**The minimum direct gap and ionisation energy of films that contain tellurium**

This table collects calculated minimum direct gap and ionisation energy for 8 films that contain tellurium. The calculations were carried out in GPAW with HSE06@PBE. The geometries come from an earlier relaxation with PBEsol.

\begin{tabular}{lrrrr}
\hline
crystal & crystal structure & film & minimum direct gap (eV) & ionisation energy (eV) \\
\hline
Te8Se(100) & C2 & 7.4 Å & 1.30 & 5.071 \\
RuTe2(010) & Pnnm & 6.4 Å & 0.47 & 5.094 \\
LiBiTeSe(100) & Pmn2\_1 & 4.4 Å & 1.84 & 5.189 \\
ZnCdHgTe3(100) & Imm2 & 6.7 Å & 1.87 & 5.455 \\
Mg3HgTe3S(11-20) & P3m1 & 8.9 Å & 2.44 & 5.883 \\
ZnCdTeSe(11-20) & P3m1 & 8.6 Å & 2.50 & 6.066 \\
Zn4TeSe2S(11-20) & P3m1 & 6.0 Å & 3.07 & 6.239 \\
MgTe(11-20) & wurtzite & 6.8 Å & 3.49 & 6.269 \\
\hline
\end{tabular}

MgTe(11-20) comes out with the highest ionisation energy in the table, 6.269 eV, whilst Te8Se(100) has the lowest ionisation energy, 5.071 eV. The data suggest that the ionisation energy tends to increase with the minimum direct gap, even if not every crystal follows this. One exception concerns Te8Se(100) and RuTe2(010). The minimum direct gap is larger for Te8Se(100) (1.30 eV) than for RuTe2(010) (0.47 eV), while the ionisation energy of Te8Se(100), at 5.071 eV, is lower than that of RuTe2(010), at 5.094 eV.